Using VASP 6.6.1, I obtained the minimum direct gaps of 13 crystals of space group Imm2 at the TASK level. These calculated values are listed in the table. The structures used here had been relaxed with r2SCAN in advance. Unlike the other columns, the mean atomic mass is not a result of the calculations but is fixed by the formula.

```
crystal     minimum direct gap (eV)  mean atomic mass (u)
Ga2S3                         3.004                  47.1
Al2Se2S                       3.681                  48.8
Ga2InN3                       1.600                  49.4
Ga2InP3                       2.445                  57.9
Ga2Se3                        1.969                  75.3
ZnCdHgS3                      1.848                  79.1
Ga2InAs3                      1.044                  79.8
In2Se2S                       2.026                  83.9
GaIn4Sb2P3                    0.596                  86.5
ZnCdHgSe3                     1.207                 102.5
Ga2InSb3                      0.462                 103.3
Ga2Te3                        1.275                 104.4
ZnCdHgTe3                     1.136                 126.9
```

As a rule, though not without exception, a crystal with a higher mean atomic mass has a smaller minimum direct gap here. The trend breaks down for In2Se2S relative to Ga2InN3. Its mean atomic mass is higher, at 83.9 u against 49.4 u, but its minimum direct gap is larger, at 2.026 eV against 1.600 eV.

Splitting the table, the 4 crystals that contain sulfur average 2.640 eV in minimum direct gap, while the others average 1.304 eV. The calculated minimum direct gap is smallest for Ga2InSb3, with 0.462 eV, and largest for Al2Se2S, with 3.681 eV. The series Ga2InN3 1.600 eV, Ga2InP3 2.445 eV, Ga2InAs3 1.044 eV, Ga2InSb3 0.462 eV differs only in one element, taken down a group, but the minimum direct gap shows no steady trend along it.